### Values of band gap and density in crystals of space group Pmma that contain oxygen

The table lists the band gap and density of 7 crystals of space group Pmma that contain oxygen, calculated with PBEsol in VASP 6.6.1.

```
crystal  band gap (eV)  density (g/cm³)
TiNbO4            0.00            3.157
HfSnO4            2.88            4.933
ZnCuO2            0.00            5.247
LaTiNO2           0.72            6.406
LaZrNO2           1.31            6.470
LaHfNO2           1.27            8.740
InAu3O2           0.00           10.959
```

In this set, knowing the band gap gives no useful indication of the density. LaTiNO2 0.72 eV, LaZrNO2 1.31 eV, LaHfNO2 1.27 eV: with one element moving down its group, the band gap goes up at some steps and down at others.

These calculations do not show whether all of these crystals can be made. Some exist only on paper.